### Calculated volume per atom and formation energy for crystals of space group P6/mmm

The table lists the volume per atom and formation energy of 18 crystals of space group P6/mmm, calculated with PET-OMAD-S in UPET 0.3.1.

| crystal | volume per atom (Å³) | formation energy (eV/atom) |
|---|---|---|
| In2Tl | 26.84 | 0.016 |
| BaHfIr6Si4 | 16.19 | −0.652 |
| CaCu5 | 14.48 | −0.108 |
| NbGa2 | 15.68 | −0.147 |
| AgPb2 | 26.56 | 0.281 |
| WSi2 | 13.68 | 0.253 |
| LaGe2 | 23.37 | −0.675 |
| CdAgC12 | 14.39 | 0.221 |
| MgB2 | 9.49 | −0.139 |
| LuYIr6B4 | 13.14 | −0.658 |
| ScP2 | 16.00 | −0.555 |
| BaLaSi4 | 22.60 | −0.509 |
| YCu5 | 14.29 | −0.185 |
| TaMo2B6 | 8.75 | −0.459 |
| Mg3ScB8 | 9.55 | −0.316 |
| HfBe5 | 10.05 | −0.229 |
| BaGa5 | 21.82 | −0.294 |
| IrPb | 21.12 | 0.351 |

In this table, the formation energy and the volume per atom show no clear relation. At 0.351 eV/atom, the formation energy of IrPb is the highest in the table. That of LaGe2, at −0.675 eV/atom, is the lowest. Crystals that contain barium, 3 in number, average −0.485 eV/atom in formation energy. The remaining ones average −0.157 eV/atom.